The table below gathers 11 point defects in crystals that contain oxygen and gives their defect formation energy, outward shift of the neighbours and maximum shift of a host atom, all calculated with PET-MAD-S 1.6 in UPET.

```
crystal    crystal structure                                             defect  defect formation energy (eV)  mean outward shift of neighbours (Å)  max. shift of a host atom (Å)
BaTi2PbO6               P4mm                       Ti vacancy, cell of 29 atoms                         13.38                                   0.3                           1.44
MoO3                  P2_1/c         Mo vacancy (site 1 of 2), cell of 31 atoms                         11.28                                  −0.5                           1.41
PbTiO3                  P4mm                       Ti vacancy, cell of 29 atoms                         13.90                                   0.3                           1.23
IrWO5                   Amm2                 Ir-on-W antisite, cell of 28 atoms                          5.72                                   0.0                           0.49
AlGaIn2O6                 Cm  Al-on-In antisite (4-fold site), cell of 30 atoms                         −4.50                                  −0.2                           0.36
Zr10Al6O               P-31m         Zr vacancy (site 2 of 3), cell of 33 atoms                          2.37                                  −0.1                           0.24
Mg2ZnCdO4             P4/mmm                Cd-on-Mg antisite, cell of 32 atoms                          3.23                                   0.1                           0.13
Li2AgAuO2               Fmmm                       Ag vacancy, cell of 35 atoms                          0.65                                   0.1                           0.13
IrO2                P4_2/mnm                       Ir vacancy, cell of 23 atoms                          3.88                                   0.1                           0.12
SiGe3O8                 C2/m  Si-on-Ge antisite (site 2 of 2), cell of 36 atoms                         −3.02                                  −0.1                           0.09
MgO                rock salt                        O vacancy, cell of 53 atoms                          1.92                                   0.0                           0.02
```

At one end of the range stands the Ti vacancy in BaTi2PbO6, whose maximum shift of a host atom of 1.44 Å is the largest here. At the other end is the O vacancy in MgO, with 0.02 Å. In most cases, the crystals with the higher defect formation energy are also the ones with the larger maximum shift of a host atom. The trend does not always hold. The Ir vacancy in IrO2 has a higher defect formation energy than the Al-on-In antisite in AlGaIn2O6 (3.88 eV against −4.50 eV), yet its maximum shift of a host atom is smaller: 0.12 Å compared with 0.36 Å.

These are neutral defects, and their energies are measured against the pure elements with which atoms are exchanged.